## Results for point defects in crystals that contain nitrogen: maximum gap near the Fermi level and maximum atomic spin moment

We calculated maximum gap near the Fermi level and maximum atomic spin moment for 17 point defects in crystals that contain nitrogen. The runs used mBJ in VASP 6.6.1. Results are in the table. Structures were not relaxed in these runs. They had been relaxed earlier with PBEsol.

| crystal | crystal structure | defect | max. gap near the Fermi level (eV) | max. spin moment of an atom (μB) |
|---|---|---|---|---|
| Ge3Sn3N8 | R-3m | Sn vacancy, cell of 27 atoms | 0.2 | 0.589 |
| AlB5N6 | R3 | B vacancy (site 1 of 3), cell of 47 atoms | 4.1 | 0.524 |
| Si3Ge2SnN8 | C2 | In-doped, cell of 28 atoms | 2.3 | 0.498 |
| Ga2InN3 | P3m1 | N interstitial, cell of 25 atoms | 0.3 | 0.472 |
| ScAl2GaN4 | Pm | Cd-doped, cell of 32 atoms | 3.2 | 0.370 |
| Si3Ge3N8 | R-3m | 12.5% C | 1.3 | 0.365 |
| AlGa2In2N5 | Imm2 | 10% C | 1.3 | 0.364 |
| Si2GeN4 | P2_1/m | Se-doped, cell of 28 atoms | 1.6 | 0.312 |
| ScAlN2 | Cm | Cd-doped, +1.5% biaxial strain in the (10-10) plane, cell of 36 atoms | 3.0 | 0.288 |
| ZnGeN2 | R3m | Si-doped, −0.8% biaxial strain in the (0001) plane, cell of 28 atoms | 0.7 | 0.280 |
| YSc2Al3N6 | C2 | N interstitial, cell of 37 atoms | 1.1 | 0.251 |
| SiGeN2O | Cm | Sb-doped, cell of 30 atoms | 1.7 | 0.239 |
| YScInN3 | Imm2 | Ba-doped, cell of 30 atoms | 1.7 | 0.211 |
| Ge3N4 | I-43d | N vacancy, cell of 27 atoms | 1.5 | 0.140 |
| YScAlN3 | P3m1 | Zn-doped, cell of 24 atoms | 1.3 | 0.126 |
| Si2Ge3SnN8 | R3m | Al-doped, cell of 28 atoms | 3.2 | 0.105 |
| Si3N4 | I-43d | N vacancy, cell of 27 atoms | 2.4 | 0.103 |

No clear link between the maximum atomic spin moment and the maximum gap near the Fermi level appears in these results. Cd-doped ScAl2GaN4 and Si3Ge3N8 with 12.5% C have nearly the same maximum atomic spin moment (0.370 μB and 0.365 μB). Their maximum gap near the Fermi level differs clearly: 3.2 eV against 1.3 eV.